Let's start with the table. It holds the band gap, formation energy and mean nearest-neighbour distance of 9 crystals of space group P2_1/c, all computed with r2SCAN in VASP.

| crystal | band gap (eV) | formation energy (eV/atom) | mean nearest-neighbour distance (Å) |
|---|---|---|---|
| PdBi | 0.00 | −0.255 | 2.86 |
| Sr2TaInO6 | 4.74 | −3.007 | 2.11 |
| ZrO2 | 4.13 | −3.804 | 2.09 |
| HgP4 | 0.84 | 0.021 | 2.24 |
| Pt5Se4 | 0.00 | −0.376 | 2.45 |
| RbBSe3 | 1.88 | −0.670 | 2.35 |
| TiO2 | 2.66 | −3.330 | 1.92 |
| HfO2 | 4.59 | −3.929 | 2.07 |
| HfGeO4 | 3.31 | −2.805 | 1.92 |

The formation energy and the mean nearest-neighbour distance mostly go up together here. Where the formation energy is higher, the mean nearest-neighbour distance is usually larger too. One pair that breaks the pattern is HfGeO4 and ZrO2. The formation energy of HfGeO4 is −2.805 eV/atom and that of ZrO2 is −3.804 eV/atom, yet the mean nearest-neighbour distance of HfGeO4, 1.92 Å, is smaller than the 2.09 Å of ZrO2. Here is a series that isn't monotonic: TiO2 1.92 Å, ZrO2 2.09 Å, HfO2 2.07 Å. One element moves down its group, and the mean nearest-neighbour distance changes direction along the way.